# Results for crystals of space group Cm: minimum direct gap and effective hole mass

For 9 crystals of space group Cm we calculated the minimum direct gap and effective hole mass with PBE in CP2K, and the results are in the table below. The mean atomic mass is simply derived from the formula, so it does not depend on the calculations.

| crystal | minimum direct gap (eV) | mean atomic mass (u) | hole mass (mₑ) |
|---|---|---|---|
| HfGePb2N4 | 2.319 | 90.19 | 0.80 |
| ZrSiN2O | 2.774 | 32.66 | 1.41 |
| AlGa2InSe6 | 0.458 | 75.51 | 0.80 |
| Al2AsP | 1.855 | 39.96 | 0.29 |
| RbLaZrHfO6 | 3.588 | 59.01 | 1.37 |
| HfTi3O8 | 2.566 | 37.51 | 1.45 |
| AlGaSe3 | 0.849 | 66.72 | 0.87 |
| In8TeSeS6 | 1.411 | 82.34 | 0.83 |
| YAl2N3 | 2.562 | 30.82 | 2.63 |

There is a rough trend that the effective hole mass is smaller where the mean atomic mass is higher. In8TeSeS6 and Al2AsP do not follow this. The mean atomic mass of In8TeSeS6 is higher (82.34 u versus 39.96 u), but its effective hole mass of 0.83 mₑ is larger than the 0.29 mₑ of Al2AsP.

The effective hole mass ranges from 0.29 mₑ for Al2AsP up to 2.63 mₑ for YAl2N3. The mean effective hole mass is 1.61 mₑ for the 3 crystals that contain nitrogen and 0.94 mₑ for all other crystals in the table.